# Values of substitution energy and distance to the site's neighbours in beryllium-doped crystals

For 7 beryllium-doped crystals, the table reports the substitution energy and distance to the site's neighbours as calculated with SevenNet-0 in SevenNet 0.13.0.

| crystal | crystal structure | defect | substitution energy (eV) | mean distance to neighbours (Å) |
|---|---|---|---|---|
| Cu2ZnSnS4 | I-4 | Be-doped, cell of 32 atoms | -0.4 | 2.15 |
| ZnO | wurtzite | Be-doped, cell of 36 atoms | -2.1 | 1.72 |
| MgCuAs | P4/nmm | Be-doped, cell of 24 atoms | 0.4 | 2.71 |
| AlGaAsN | P3m1 | Be-doped, −1% biaxial strain in the (0001) plane, cell of 36 atoms | -0.4 | 1.62 |
| GaAs | Pa-3 | Be-doped, cell of 64 atoms | 0.3 | 2.34 |
| Al2AsP | P-3m1 | Be-doped, cell of 48 atoms | 0.9 | 2.61 |
| GaSb | zinc blende | Be-doped, cell of 32 atoms | 0.4 | 2.53 |

Crystals with a higher substitution energy tend to have a larger distance to the site's neighbours as well, though not in every case. Be-doped AlGaAsN runs against this trend. Its substitution energy is higher than that of Be-doped ZnO (-0.4 eV against -2.1 eV), yet its distance to the site's neighbours is smaller (1.62 Å against 1.72 Å). No crystal here exceeds Be-doped MgCuAs in distance to the site's neighbours (2.71 Å), and none falls below Be-doped AlGaAsN (1.62 Å).

The defect energies apply to neutral defects, with atoms exchanged with the pure elements.